The table gives calculated values of the mean nearest-neighbour distance, band gap and ionisation energy for 8 films that contain silicon. The calculations were done in VASP with r2SCAN.

| crystal | crystal structure | film | mean nearest-neighbour distance (Å) | band gap (eV) | ionisation energy (eV) |
|---|---|---|---|---|---|
| HfSiC2(11-20) | R3m | 4.9 Å | 1.92 | 0.22 | 3.768 |
| Si2GeSnC2(11-20) | P3m1 | 3.5 Å | 1.93 | 1.12 | 5.220 |
| Mg2Si(111) | antifluorite | 3.7 Å | 2.69 | 1.16 | 3.655 |
| TiSiO4(100) | C2/m | 13.3 Å | 1.79 | 1.81 | 6.015 |
| SiGeN2O(010) | Cc | 5.6 Å | 1.67 | 2.51 | 6.583 |
| SiGeO4(010) | Pc | 7.1 Å | 1.62 | 3.60 | 8.251 |
| Li2SiO3(110) | Cmc2_1 | 4.6 Å | 1.67 | 4.70 | 6.790 |
| SiO2(110) | rutile | 11.9 Å | 1.72 | 4.80 | 8.338 |

SiO2(110) has the largest band gap in the table (4.80 eV), while the smallest band gap belongs to HfSiC2(11-20) (0.22 eV). On the whole, the ionisation energy tends to be higher where the band gap is larger. Mg2Si(111) and HfSiC2(11-20) go against this tendency. Mg2Si(111) has the larger band gap of the two (1.16 eV against 0.22 eV), but its ionisation energy (3.655 eV) is lower than that of HfSiC2(11-20) (3.768 eV). If the table is split, the 5 crystals that contain oxygen give a mean band gap of 3.48 eV, and the remaining crystals give 0.83 eV.